# Summary of formation energy and density of states near the Fermi level for crystals of space group P3m1 that contain bromine

Calculations with PBEsol in Quantum ESPRESSO 7.5 gave the formation energy and density of states near the Fermi level listed here for 7 crystals of space group P3m1 that contain bromine. The mean atomic mass was derived from the formula rather than computed.

```json
[
  {"crystal": "Zn2Hg2Sb2BrCl", "formation energy (eV/atom)": -0.21, "mean atomic mass (u)": 111, "DOS within 0.2 eV of the Fermi level (states/eV per atom)": 0.2},
  {"crystal": "Zn2SbBr", "formation energy (eV/atom)": -0.21, "mean atomic mass (u)": 83, "DOS within 0.2 eV of the Fermi level (states/eV per atom)": 0.2},
  {"crystal": "Cu2SbBr", "formation energy (eV/atom)": -0.01, "mean atomic mass (u)": 82, "DOS within 0.2 eV of the Fermi level (states/eV per atom)": 0.2},
  {"crystal": "FeNiSbBr", "formation energy (eV/atom)": 0.14, "mean atomic mass (u)": 79, "DOS within 0.2 eV of the Fermi level (states/eV per atom)": 1.3},
  {"crystal": "FeNiAsBr", "formation energy (eV/atom)": 0.00, "mean atomic mass (u)": 67, "DOS within 0.2 eV of the Fermi level (states/eV per atom)": 1.2},
  {"crystal": "FeNiPBr", "formation energy (eV/atom)": -0.20, "mean atomic mass (u)": 56, "DOS within 0.2 eV of the Fermi level (states/eV per atom)": 0.8},
  {"crystal": "Ni2BrN", "formation energy (eV/atom)": 0.17, "mean atomic mass (u)": 53, "DOS within 0.2 eV of the Fermi level (states/eV per atom)": 1.0}
]
```

Where the density of states near the Fermi level was higher, the formation energy was usually higher too. A counterexample was FeNiSbBr compared with Ni2BrN. Its density of states near the Fermi level of 1.3 states/eV per atom exceeded the 1.0 states/eV per atom of Ni2BrN, but its formation energy of 0.14 eV/atom was lower than the 0.17 eV/atom of Ni2BrN.